Crystals that contain iron: formation energy, density and volume per atom

This memo covers 14 crystals that contain iron. For each, formation energy, density and volume per atom were calculated with MACE-MPA-0, using MACE 0.3.16.

```
crystal,structure,formation energy (eV/atom),density (g/cm³),volume per atom (Å³)
CaFe2P2,I4/mmm,-0.854,4.8,14.8
BaFe2AsP,I4mm,-0.671,6.3,18.8
Cr2FeS4,spinel,-0.547,3.9,17.4
SrFe2As2,I4/mmm,-0.537,6.4,18.0
Sc5HfFeSb2,Amm2,-0.528,6.0,21.7
MnFePt2,P4/mmm,-0.302,14.5,14.4
FeCoPt2,P4/mmm,-0.156,15.2,13.8
Fe3CoNi5Pt3,Pmmm,-0.138,12.2,12.5
Fe5CoSe6,P-3m1,-0.090,7.1,15.8
FeRh,CsCl type,-0.041,9.6,13.7
FeNi3,C2/m,-0.035,8.6,11.2
Fe2Co3,I4/mmm,-0.023,8.3,11.6
FeCo2Ni,Cmmm,0.027,8.6,11.2
Fe2Ni,cubic Laves,0.192,8.0,11.8
```

Sorting by volume per atom roughly reverses the order by formation energy. A larger volume per atom mostly means a lower formation energy. The trend fails for Sc5HfFeSb2 and CaFe2P2. Of the two, Sc5HfFeSb2 has the larger volume per atom, at 21.7 Å³ against 14.8 Å³. Yet its formation energy of -0.528 eV/atom is higher than the -0.854 eV/atom of CaFe2P2.

Fe2Ni and FeNi3 are another exception. Fe2Ni has the larger volume per atom (11.8 Å³ against 11.2 Å³), but its formation energy is higher (0.192 eV/atom against -0.035 eV/atom). Mean formation energy: 0.011 eV/atom for the 4 crystals that contain nickel, -0.375 eV/atom for the rest. Fe2Ni has the highest formation energy in the table, at 0.192 eV/atom. CaFe2P2 has the lowest, at -0.854 eV/atom.